For each of 11 crystals of three elements, linear thermal expansion coefficient at 300 K and effective hole mass are given. These were obtained with PBEsol, run in VASP.

```
crystal           linear thermal expansion at 300 K (×10⁻⁶/K)  hole mass (mₑ)
Al3As2N (Cmc2_1)                                         3.63             0.5
AlGa3P4 (P3m1)                                           4.18             0.3
Hf3SiO8 (Immm)                                           4.26             1.7
HfGe3O8 (Immm)                                           4.42             1.5
BeCd2Se3 (I-4m2)                                         5.86             0.2
SrSb2O6 (P-31m)                                          6.06             3.6
MgZnTe2 (R3m)                                            6.56             0.3
SrCN2 (R-3m)                                             8.12             0.9
CaMgO2 (R-3m)                                           12.08             0.9
SrMoO4 (I4_1/a)                                         12.54             2.4
NaMgSb (P4/nmm)                                         23.78             0.4
```

No clear relation between the linear thermal expansion coefficient at 300 K and the effective hole mass is seen in this table. AlGa3P4 and Hf3SiO8 have nearly the same linear thermal expansion coefficient at 300 K (4.18 ×10⁻⁶/K and 4.26 ×10⁻⁶/K), but their effective hole mass differs clearly: 0.3 mₑ against 1.7 mₑ.